This table collects calculated work function and density of states near the Fermi level for 13 films that contain boron, obtained with r2SCAN as implemented in VASP 6.6.1.

| crystal | crystal structure | film | work function (eV) | DOS within 0.2 eV of the Fermi level (states/eV per atom) |
|---|---|---|---|---|
| Pt4B(0001) | R-3m | 10.5 Å | 5.459 | 0.675 |
| W2B(101) | I4/mcm | 9.0 Å | 4.339 | 0.546 |
| MoB2(10-11) | P6/mmm | 4.1 Å | 4.855 | 0.544 |
| ThPt2B2C(100) | I4/mmm | 5.7 Å | 4.285 | 0.528 |
| LuNi2B2C(100) | I4/mmm | 6.9 Å | 4.285 | 0.484 |
| CoNiB2(001) | P2_1/m | 16.0 Å | 4.586 | 0.453 |
| ThRu2B2(001) | Fddd | 10.0 Å | 3.179 | 0.337 |
| NiB(001) | Cmcm | 7.4 Å | 5.204 | 0.323 |
| LaB6(110) | Pm-3m | 8.8 Å | 4.954 | 0.290 |
| ThB6(311) | Pm-3m | 6.2 Å | 4.289 | 0.281 |
| RuB2(100) | Pmmn | 8.6 Å | 5.035 | 0.265 |
| NbB2(10-11) | P6/mmm | 12.5 Å | 4.325 | 0.253 |
| AlB2(11-20) | P6/mmm | 6.0 Å | 4.930 | 0.226 |

Of all entries, Pt4B(0001) has the highest density of states near the Fermi level (0.675 states/eV per atom) and AlB2(11-20) the lowest (0.226 states/eV per atom). Between density of states near the Fermi level and work function, the table shows no evident trend.